Band gap, ionisation energy and electron affinity, calculated with PBE in VASP, for 17 single layers that contain sulfur. Values are below. Relaxation was done separately, with PBEsol.

| crystal | band gap (eV) | ionisation energy (eV) | electron affinity (eV) |
|---|---|---|---|
| TiSeS | 0.5 | 6.161 | 5.7 |
| Zr2Se3S | 0.9 | 6.380 | 5.5 |
| ZrPtSn2S8 | 1.1 | 6.445 | 5.3 |
| ZrHfS4 | 1.1 | 6.333 | 5.2 |
| Zr8TeSe3S12 | 0.5 | 5.712 | 5.2 |
| Zr4TeSeS6 | 0.3 | 5.474 | 5.2 |
| Zr3Se4S2 | 0.6 | 5.743 | 5.2 |
| ZrHfSeS3 | 0.8 | 5.976 | 5.2 |
| Hf4SeS7 | 1.0 | 6.145 | 5.1 |
| Hf4Se3S5 | 0.7 | 5.827 | 5.1 |
| Sn3Se2S4 | 1.0 | 6.145 | 5.1 |
| HfS2 | 1.2 | 6.307 | 5.1 |
| PtSnS4 | 1.3 | 6.054 | 4.8 |
| CdSnSb2S6 | 0.8 | 5.629 | 4.8 |
| GaInS2 | 2.1 | 6.332 | 4.2 |
| AlPS4 | 2.1 | 6.189 | 4.1 |
| NbSeSI2 | 1.4 | 5.131 | 3.8 |

As electron affinity goes up, band gap mostly goes down. A few rows do not fit. ZrPtSn2S8 is an exception with respect to Hf4Se3S5. Its electron affinity is larger (5.3 eV against 5.1 eV), but its band gap is larger (1.1 eV against 0.7 eV). 10 crystals contain selenium. Their mean band gap is 0.8 eV. The others average 1.4 eV.